Computed values of effective electron mass and effective hole mass, crystals that contain selenium

This table holds the calculated effective electron mass and effective hole mass of 11 crystals that contain selenium. The calculations were done in Quantum ESPRESSO 7.5 at the PBE level. The mean atomic mass is taken from the formula of each crystal rather than from the calculations.

| crystal | electron mass (mₑ) | hole mass (mₑ) | mean atomic mass (u) |
|---|---|---|---|
| PbSe (P6_3/mmc) | 0.228 | 0.258 | 143 |
| Pb7SeS6 (R3m) | 0.526 | 0.759 | 123 |
| Cd3TeSeS (Imm2) | 0.059 | 0.153 | 96 |
| Mg7Te6Se (R-3m) | 0.215 | 0.356 | 72 |
| Zn3TeSeS (Imm2) | 0.102 | 0.230 | 72 |
| ZnSe (zinc blende) | 0.090 | 0.217 | 72 |
| Sr4SeS3 (Pm-3m) | 0.416 | 0.503 | 66 |
| MgZn2Se3 (P3m1) | 0.118 | 0.348 | 65 |
| VCu3Se3S (R3m) | 1.615 | 0.598 | 64 |
| Na3PSe4 (P-42_1c) | 0.550 | 0.811 | 52 |
| Mg5SeS4 (R3m) | 0.246 | 0.714 | 33 |

Crystals with a larger effective hole mass mostly have a larger effective electron mass as well. This does not hold for Pb7SeS6 and VCu3Se3S. The effective hole mass of Pb7SeS6 is larger (0.759 mₑ against 0.598 mₑ), but its effective electron mass of 0.526 mₑ is smaller than the 1.615 mₑ of VCu3Se3S.